This file holds density, volume per atom, band gap and maximum zone-centre phonon frequency without LO shift for 12 crystals of space group I-4m2. The values come from GFN1-xTB calculations run in tblite 0.8.0.

| crystal | density (g/cm³) | volume per atom (Å³) | band gap (eV) | max. phonon at Γ, no LO shift (cm⁻¹) |
|---|---|---|---|---|
| Si4Ge5Pb | 4.585 | 24.7 | 0.19 | 316.6 |
| TaSi4Ge5 | 4.794 | 22.7 | 0.00 | 343.0 |
| Si4Ge5Sn | 4.115 | 24.0 | 0.28 | 343.7 |
| Si2Ge | 3.135 | 22.7 | 0.37 | 432.6 |
| Si5Ge | 2.639 | 22.3 | 0.47 | 439.9 |
| Si9Sn | 2.703 | 22.8 | 0.33 | 457.2 |
| Si4GeC5 | 3.550 | 11.5 | 2.03 | 753.5 |
| NbSi4C5 | 3.728 | 11.8 | 0.00 | 755.0 |
| B3AsP2 | 3.799 | 12.3 | 1.75 | 763.6 |
| TiSi4C5 | 3.237 | 11.3 | 0.73 | 769.6 |
| Si4SnC5 | 4.146 | 11.7 | 1.82 | 791.1 |
| B3PN2 | 3.245 | 7.8 | 3.24 | 988.9 |

The table shows a trend. Where the volume per atom is larger, the maximum zone-centre phonon frequency without LO shift is mostly lower. One exception is B3AsP2. It has a larger volume per atom than Si4GeC5 (12.3 Å³ against 11.5 Å³), but its maximum zone-centre phonon frequency without LO shift is higher (763.6 cm⁻¹ against 753.5 cm⁻¹). Mean maximum zone-centre phonon frequency without LO shift: 438.2 cm⁻¹ for the 6 crystals that contain germanium, 754.2 cm⁻¹ for the others.